# Computed density of states near the Fermi level and work function for a set of films that contain ruthenium

For 9 films that contain ruthenium, the density of states near the Fermi level and work function listed here were calculated with PBEsol, using GPAW.

```
crystal            crystal structure                     film  DOS within 0.2 eV of the Fermi level (states/eV per atom)  work function (eV)
RuAs(001)                       Pnma                    9.5 Å                                                      0.671               4.923
Ru2Si(001)                      Pnma                    7.4 Å                                                      0.974               4.716
Ru2AsP(010)                   Pmn2_1                   11.2 Å                                                      0.820               4.668
CoRuSi2Sb2(11-20)                R3m                    4.2 Å                                                      0.544               4.647
Co2PdRuSi4(001)                    –   9 Å, Pd at the surface                                                      0.640               4.646
Rh4Ru(110)                         –  13 Å, Ru at the surface                                                      1.475               4.620
Hf3Nb2Ru5(110)                     –  11 Å, Nb at the surface                                                      0.580               4.616
RuPb2(100)                    rutile                    6.7 Å                                                      0.585               4.060
Sc3RuC4(100)                    Immm                    6.6 Å                                                      0.701               3.504
```

Between Sc3RuC4(100) and RuAs(001) lies the full spread in work function, from 3.504 eV to 4.923 eV. Judging from this table, the work function says little about the density of states near the Fermi level. Despite almost equal work functions, 4.646 eV for Co2PdRuSi4(001) and 4.620 eV for Rh4Ru(110), the two differ clearly in density of states near the Fermi level: 0.640 states/eV per atom against 1.475 states/eV per atom.